Crystals of space group C2: density, lattice parameter c and minimum direct gap

Here are density, lattice parameter c and minimum direct gap for 6 crystals of space group C2. None of these are measured. They were calculated with optB88-vdW in CP2K 2026.2.

```json
[
  {"crystal": "SiO2", "density (g/cm³)": 1.95, "c (Å)": 4.9180, "minimum direct gap (eV)": 6.322},
  {"crystal": "Li2Al2SeS3", "density (g/cm³)": 2.44, "c (Å)": 5.6766, "minimum direct gap (eV)": 3.507},
  {"crystal": "Si2SnO6", "density (g/cm³)": 3.65, "c (Å)": 5.6490, "minimum direct gap (eV)": 3.540},
  {"crystal": "Al2Cu2SeS3", "density (g/cm³)": 3.77, "c (Å)": 5.4283, "minimum direct gap (eV)": 1.393},
  {"crystal": "Al2Ag2SeS3", "density (g/cm³)": 4.11, "c (Å)": 5.9120, "minimum direct gap (eV)": 1.708},
  {"crystal": "Al2Au2SeS3", "density (g/cm³)": 5.92, "c (Å)": 5.7745, "minimum direct gap (eV)": 1.621}
]
```

Lattice parameter c and density tend to go together. Where the lattice parameter c is larger, the density is usually higher too. The tendency does not hold for Li2Al2SeS3 and Al2Cu2SeS3. The lattice parameter c is 5.6766 Å for Li2Al2SeS3 and 5.4283 Å for Al2Cu2SeS3. The density is 2.44 g/cm³ for Li2Al2SeS3 and 3.77 g/cm³ for Al2Cu2SeS3, so lower for Li2Al2SeS3. The lattice parameter c ranges from 4.9180 Å for SiO2 to 5.9120 Å for Al2Ag2SeS3.